### Density of states near the Fermi level and work function of sheets that contain tantalum

The table below lists the density of states near the Fermi level and work function of 12 sheets that contain tantalum, calculated with LDA in SIESTA 5.4.2. These values were computed on structures that had already been relaxed with PBE+D3(BJ).

\begin{tabular}{lrrr}
\hline
crystal & form & DOS within 0.2 eV of the Fermi level (states/eV per atom) & work function (eV) \\
\hline
Ta2PdS6 & single layer & 0.161 & 5.7 \\
ZrTaSnS6 & single layer & 0.245 & 5.9 \\
Ta2SnSe6 & 2 layers & 0.323 & 5.6 \\
ZrHfTaSe6 & single layer & 0.331 & 5.3 \\
HfTaSe2S2 & 2 layers & 0.367 & 5.2 \\
TaMoS4 & 2 layers & 0.453 & 6.1 \\
Ta4MoS10 & single layer & 0.506 & 6.1 \\
TaWSe4 & 2 layers & 0.539 & 5.7 \\
TaMoSe4 & 3 layers & 0.590 & 5.8 \\
TaS2 & turned 180°, S over Ta & 0.758 & 6.3 \\
TaSe2 & turned 180°, Se over Ta & 0.818 & 5.7 \\
TaTe2 & single layer & 0.992 & 5.1 \\
\hline
\end{tabular}

The smallest work function belongs to TaTe2, at 5.1 eV. The largest belongs to TaS2, at 6.3 eV. The work function does not follow the density of states near the Fermi level in any obvious pattern here. On average, the work function is 6.0 eV for the 3 crystals that contain molybdenum and 5.6 eV for the remaining ones.